## Results for crystals with the half-Heusler structure that contain antimony: density and mean nearest-neighbour distance

This table holds calculated values of the density and mean nearest-neighbour distance for 15 crystals with the half-Heusler structure that contain antimony, obtained with SevenNet-0 in SevenNet. The column for mean atomic mass comes from the formula alone and not from the calculations.

```
crystal  density (g/cm³)  mean atomic mass (u)  mean nearest-neighbour distance (Å)
PtReSb             14.26                   168                               2.6693
HfRuSb             10.26                   134                               2.7631
MnPtSb             10.19                   124                               2.6994
HfCoSb              9.53                   120                               2.7290
YPtSb               9.26                   135                               2.8693
ScPtSb              9.24                   121                               2.7637
MgPtSb              8.83                   114                               2.7517
NbFeSb              8.41                    90                               2.5886
MnRhSb              8.16                    93                               2.6440
MnNiSb              7.53                    78                               2.5644
MnCoSb              7.34                    79                               2.5873
TiFeSb              7.25                    75                               2.5595
ScPdSb              7.02                    91                               2.7583
YNiSb               6.94                    90                               2.7558
ScNiSb              6.52                    75                               2.6521
```

YPtSb has the largest mean nearest-neighbour distance in the table, 2.8693 Å, and TiFeSb has the smallest, 2.5595 Å. In most cases, a crystal with a larger mean nearest-neighbour distance also has a higher mean atomic mass. Compared with PtReSb, ScPdSb has a larger mean nearest-neighbour distance, 2.7583 Å against 2.6693 Å, but a mean atomic mass that is lower, 91 u against 168 u. HfRuSb and YNiSb have nearly the same mean nearest-neighbour distance, 2.7631 Å and 2.7558 Å, but their mean atomic mass differs clearly: 134 u against 90 u.